Crystals of space group Pm, calculated lattice parameter a and lattice parameter b

The table below lists lattice parameter a and lattice parameter b for 7 crystals of space group Pm, calculated with optB88-vdW in VASP.

```json
[
  {"crystal": "TiTaWN3", "a (Å)": 5.76, "b (Å)": 2.902},
  {"crystal": "WMoS4", "a (Å)": 5.74, "b (Å)": 3.223},
  {"crystal": "NiPd2PtGe4", "a (Å)": 5.74, "b (Å)": 3.651},
  {"crystal": "Pd2PtIrGe4", "a (Å)": 5.78, "b (Å)": 3.680},
  {"crystal": "Ga2TeSe", "a (Å)": 6.87, "b (Å)": 3.989},
  {"crystal": "Mg2Hg2TeSe2S", "a (Å)": 7.48, "b (Å)": 4.367},
  {"crystal": "Ga2In2Sb3As", "a (Å)": 7.72, "b (Å)": 4.457}
]
```

Crystals with a larger lattice parameter b mostly have a larger lattice parameter a as well. Compare NiPd2PtGe4 and TiTaWN3: NiPd2PtGe4 has the larger lattice parameter b (3.651 Å, 2.902 Å), yet its lattice parameter a of 5.74 Å is smaller than that of TiTaWN3, 5.76 Å. Lattice parameter b is largest for Ga2In2Sb3As (4.457 Å) and smallest for TiTaWN3 (2.902 Å).